This table holds effective hole mass and band gap for 19 crystals that contain oxygen, all calculated in the unnamed code at the r2SCAN+rVV10 level.

| crystal | structure | hole mass (mₑ) | band gap (eV) |
|---|---|---|---|
| SrTiAl2O6 | P4/mmm | 0.668 | 0.55 |
| Na4WMoO8 | F-43m | 6.972 | 4.96 |
| Ba2Ti3PbO9 | P-3m1 | 0.818 | 2.15 |
| CaHf2PbO6 | Imm2 | 1.721 | 3.78 |
| PbTiO3 | cubic perovskite | 0.440 | 1.90 |
| TiSnO3 | cubic perovskite | 0.362 | 1.25 |
| W3MoO8 | P-6m2 | 0.497 | 0.41 |
| Ba2NbBiO6 | Amm2 | 0.275 | 0.43 |
| HfSiSn2O8 | Cmmm | 1.817 | 3.03 |
| ZrSi3O8 | P3m1 | 1.679 | 4.86 |
| Hf3SnPb2O9 | P-3m1 | 0.500 | 2.54 |
| TiSnPb2O6 | Fm-3m | 0.557 | 3.10 |
| SiSn2PbO8 | Cmmm | 1.672 | 0.93 |
| ZrTiZn2O6 | R3 | 2.651 | 3.54 |
| W2MoO6 | P3m1 | 0.487 | 0.41 |
| Pb4SO3 | Pm | 2.605 | 2.02 |
| CrWO6 | Pm | 3.098 | 2.15 |
| SrZrAl2O6 | P4/mmm | 1.612 | 2.13 |
| PbO | P6_3mc | 1.261 | 1.83 |

A larger effective hole mass generally goes with a larger band gap, though not in every case. The tendency does not hold for SiSn2PbO8 and Hf3SnPb2O9. Despite a larger effective hole mass (1.672 mₑ against 0.500 mₑ), SiSn2PbO8 has a smaller band gap, 0.93 eV against 2.54 eV. Effective hole mass ranges from 0.275 mₑ for Ba2NbBiO6 to 6.972 mₑ for Na4WMoO8. Averaged over the 4 crystals that contain tungsten, effective hole mass is 2.764 mₑ. Over the remaining crystals it is 1.243 mₑ. Similar effective hole mass does not mean similar band gap. ZrSi3O8: 1.679 mₑ, 4.86 eV. SiSn2PbO8: 1.672 mₑ, 0.93 eV.

Whether all of these crystals can be made is not settled by calculations of this kind. Some are known only on paper.